Each of the 9 point defects in crystals that contain silicon in this table comes with its maximum atomic spin moment and gap between filled and empty levels, as calculated with PBEsol in VASP 6.6.1.

| crystal | crystal structure | defect | max. spin moment of an atom (μB) | gap between filled and empty levels (eV) |
|---|---|---|---|---|
| Li4Cd2SiGeO8 | Pm | Li vacancy (site 1 of 2), cell of 31 atoms | 0.166 | 0.000 |
| Si3GeO8 | P-4 | Ga-doped, cell of 24 atoms | 0.366 | 0.231 |
| SrSiN2 | P2_1/c | N vacancy (3-fold site), cell of 31 atoms | 0.049 | 0.282 |
| SiC | P6_3mc | Mn-doped, cell of 32 atoms | 2.622 | 0.000 |
| Si3Ge3N8 | C2 | Si vacancy (site 2 of 2), cell of 27 atoms | 0.450 | 0.000 |
| SnSiO4 | Cmmm | 12.5% N | 0.585 | 0.630 |
| SiO2 | P3_121 | 5.56% N | 0.535 | 0.748 |
| Cs2SiAsP | Ima2 | P-on-Si antisite, cell of 30 atoms | 0.082 | 0.029 |
| Hf2SiSnO8 | I-4m2 | Y-doped, cell of 24 atoms | 0.072 | 0.000 |

Knowing the maximum atomic spin moment of a crystal here tells you little about its gap between filled and empty levels.